Table of point defects in crystals that contain selenium with outward shift of the neighbours, maximum shift of a host atom and gap between filled and empty levels

Here are 19 point defects in crystals that contain selenium with their outward shift of the neighbours, maximum shift of a host atom and gap between filled and empty levels. These values come from PBEsol calculations run in the unnamed plane-wave code.

| crystal | crystal structure | defect | mean outward shift of neighbours (Å) | max. shift of a host atom (Å) | gap between filled and empty levels (eV) |
|---|---|---|---|---|---|
| Al4CdP4Se | R3m | Al-on-P antisite (site 1 of 4), cell of 40 atoms | 0.168 | 0.25 | 0.00 |
| ZrTiSnSe6 | – | Se vacancy (next to 2 Sn and 1 Ti), sheet, cell of 26 atoms | 0.112 | 0.48 | 0.10 |
| As2Se3 | – | Se-on-As antisite, sheet, cell of 30 atoms | 0.098 | 0.34 | 0.37 |
| Cd2AsPSe6 | – | Se-on-Cd antisite (site 2 of 2), sheet, cell of 30 atoms | 0.091 | 0.65 | 0.69 |
| PtSnTeSe2S | – | Sn-on-Te antisite, sheet, cell of 36 atoms | 0.085 | 0.28 | 0.61 |
| Pb2SeS | R-3m | Pb-on-Se antisite, cell of 52 atoms | 0.054 | 0.06 | 0.00 |
| Zn4TeSe3 | R3m | Zn-on-Se antisite (site 3 of 3), cell of 32 atoms | 0.043 | 0.07 | 0.00 |
| MoTeSe | – | Te-on-Se antisite (site 1 of 2), sheet, cell of 36 atoms | 0.024 | 0.07 | 0.03 |
| Zn2HgTe2Se | Cm | Se-on-Hg antisite, +4.5% biaxial strain in the (10-10) plane, cell of 24 atoms | -0.003 | 0.26 | 0.14 |
| Pb4Se3S | Pmmm | S vacancy, cell of 31 atoms | -0.033 | 0.04 | 0.00 |
| InCuSe2 | I-42d | Cu-on-Se antisite, cell of 32 atoms | -0.037 | 0.40 | 0.00 |
| In2CuAgTe2Se2 | C2 | In-on-Te antisite, cell of 32 atoms | -0.064 | 0.78 | 0.00 |
| ZnCd3SeS3 | Ima2 | S-on-Se antisite, cell of 32 atoms | -0.082 | 0.09 | 0.95 |
| Te11Se | C2 | Se-on-Te antisite (site 1 of 6), cell of 36 atoms | -0.091 | 0.11 | 0.46 |
| Pb5Te4Se | I4/mmm | Te vacancy (site 1 of 2), cell of 29 atoms | -0.112 | 0.24 | 0.00 |
| GeSnBi4Te4Se4 | – | Se vacancy (site 1 of 4), sheet, cell of 27 atoms | -0.124 | 0.25 | 0.16 |
| Cd8Te3Se5 | Cm | Cd vacancy (site 7 of 8), cell of 31 atoms | -0.179 | 0.32 | 0.00 |
| ZnHgSeS | R3m | Hg vacancy (site 2 of 4), cell of 47 atoms | -0.373 | 0.44 | 0.00 |
| SrGa2Te2Se2 | Cccm | Sr-on-Te antisite, cell of 28 atoms | -0.469 | 1.14 | 0.25 |

- In this set, the Sr-on-Te antisite in SrGa2Te2Se2 has the largest maximum shift of a host atom, 1.14 Å, and the S vacancy in Pb4Se3S the smallest, 0.04 Å.
- Sorting by maximum shift of a host atom doesn't put the gap between filled and empty levels values in any recognisable order for this table.
- The 3 crystals that contain lead have a mean maximum shift of a host atom of 0.11 Å, and the rest have a mean of 0.37 Å.